## Comparing band gaps across crystals that contain oxygen

We calculated the band gaps of 14 crystals that contain oxygen with HSE06@PBE. The calculations were run in GPAW. The results are in the table. Before these calculations, the structures had been relaxed with a different method, PBE. The mean atomic mass follows from the formula alone. It is not a result of the calculations.

```
crystal               mean atomic mass (u)  band gap (eV)
LiAlO2 (R3m)                          16.5          7.062
BaSrHf2O6 (Amm2)                      67.8          5.388
LaIO (P4/nmm)                         93.9          5.378
Ba3Zn3P2TeO14 (P321)                  44.4          4.684
Mg4SiSnO8 (C2/m)                      26.6          4.669
MgTaNbO6 (P4_2nm)                     43.8          4.330
Zr2GeSnO8 (I-42m)                     41.8          3.873
Sb2AsPO10 (C2)                        36.4          3.828
SnO2 (Fd-3m)                          50.2          3.229
Cs6Br4O (R-3c)                       103.0          3.156
TaNb2AsO10 (Pm)                       43.0          3.034
ZrMoO5 (Pm)                           38.2          2.420
Ba2In2O5 (Ima2)                       64.9          2.087
HfCd2PbO6 (I4/m)                      70.7          1.952
```

LiAlO2 has the largest band gap in the table, at 7.062 eV. HfCd2PbO6 has the smallest band gap, at 1.952 eV. The band gap does not tell us much about the mean atomic mass in this table. There is no clear pattern.